**A table of Poisson's ratio, density and mean nearest-neighbour distance for crystals that contain silicon**

The 14 crystals that contain silicon in the following table are characterised by their Poisson's ratio, density and mean nearest-neighbour distance, each value being the result of a calculation with MACE-MPA-0 in MACE.

```
crystal       structure  Poisson's ratio  density (g/cm³)  mean nearest-neighbour distance (Å)
Ni3PdSi8           Cmmm            0.398            4.918                                2.370
CaSi2Ge2          P-3m1            0.396            3.786                                2.601
Co2Ni2RuSi10        R3m            0.381            5.047                                2.330
Pt6SiGe3           C2/m            0.365           14.633                                2.563
Cs2Na2SiO4          P-1            0.364            3.848                                2.090
TiNi5Si2B          Amm2            0.355            6.900                                2.220
SiSn               R-3m            0.352            4.504                                2.551
PdPt3Si4             Pm            0.336           11.064                                2.433
Ni6Pd2Si7Ge          Pm            0.312            6.682                                2.325
ZrHfSiGeO8           Pm            0.304            6.064                                1.800
NbSi2C3            P3m1            0.298            4.295                                1.950
Ti7PdSi8             Pm            0.292            4.690                                2.461
TiNbSi2Ge2           C2            0.234            6.190                                2.616
YbScSi2            Amm2            0.223            5.621                                2.659
```

The highest Poisson's ratio in the table belongs to Ni3PdSi8 and the lowest to YbScSi2, the two values being 0.398 and 0.223. In this table the Poisson's ratio does not follow the density in any evident manner.